All entries are calculated values: the elastic constant C11, elastic constant C33, Young's modulus and elastic constant C12 of 14 crystals of four elements, computed with MACE-MPA-0+D3(BJ) using MACE.

```
crystal	structure	C11 (GPa)	C33 (GPa)	Young's modulus (GPa)	C12 (GPa)
BiSbTeSe2	R3m	68.66	43.41	42.6	28.22
Cs2ZnS2O6	R-3m	95.69	48.10	45.5	64.29
TiSnSe2S2	P3m1	118.07	30.92	45.7	37.08
Ca3Ag3As2P	P-62m	128.22	129.41	107.0	44.62
MgZn4Cd3O8	P3m1	146.76	175.65	74.1	92.45
LaYAl2O6	P-3m1	169.74	279.75	137.0	129.42
AlAgPt3O8	R3m	236.62	214.66	66.3	129.86
ScAlIn2O6	P-6m2	255.24	265.89	183.1	149.51
ScTiTaO6	P4_2nm	258.79	436.99	247.6	188.20
CaTi3Pb2O9	P4mm	263.34	67.83	111.1	103.82
ScAlB2N4	P-42m	297.88	413.35	232.5	200.90
Y2AlInN4	R3m	306.84	364.18	232.3	137.68
NaLaHf2O6	P4/mmm	330.41	343.50	209.1	80.79
LaLuAl2O6	P4/mmm	348.38	368.07	321.8	134.75
```

- The elastic constant C11 ranges from 68.66 GPa for BiSbTeSe2 to 348.38 GPa for LaLuAl2O6.
- A higher Young's modulus is, for most entries, accompanied by a higher elastic constant C11.
- The trend does not hold for ScTiTaO6 and NaLaHf2O6. Although the Young's modulus of ScTiTaO6, 247.6 GPa, is higher than that of NaLaHf2O6, 209.1 GPa, the elastic constant C11 of ScTiTaO6 (258.79 GPa) is lower than that of NaLaHf2O6 (330.41 GPa).
- Averaged over the 6 crystals that contain aluminium, the elastic constant C11 is 269.12 GPa. For the remaining crystals the mean is 176.24 GPa.